We calculated work function, density of states near the Fermi level and mean nearest-neighbour distance for 7 films that contain arsenic with PBEsol, using GPAW, and put the results in the table below.

| crystal | crystal structure | film | work function (eV) | DOS within 0.2 eV of the Fermi level (states/eV per atom) | mean nearest-neighbour distance (Å) |
|---|---|---|---|---|---|
| Ru3AsP2(100) | – | 8 Å, As at the surface | 4.7 | 0.8 | 2.36 |
| MgGeAsP(11-20) | R3m | 6.0 Å | 5.0 | 0.5 | 2.39 |
| SrRu2As2(100) | I4/mmm | 4.2 Å | 4.4 | 0.8 | 2.53 |
| Ga2BSb2As(100) | Imm2 | 5.9 Å | 4.7 | 0.2 | 2.28 |
| PtAs2(001) | C2/m | 16.6 Å | 4.7 | 0.4 | 2.51 |
| Ni2BiAs(11-20) | P-6m2 | 5.7 Å | 4.5 | 0.8 | 2.42 |
| YAs(001) | rock salt | 14.6 Å | 4.1 | 0.1 | 2.84 |

Work function and mean nearest-neighbour distance mostly pull in opposite directions in this table. It doesn't hold for MgGeAsP(11-20) compared with Ga2BSb2As(100). Its work function is larger (5.0 eV against 4.7 eV), yet its mean nearest-neighbour distance, at 2.39 Å, is larger than that of Ga2BSb2As(100), at 2.28 Å. Of all the crystals listed, MgGeAsP(11-20) comes out with the largest work function, 5.0 eV, while YAs(001) has the smallest, 4.1 eV.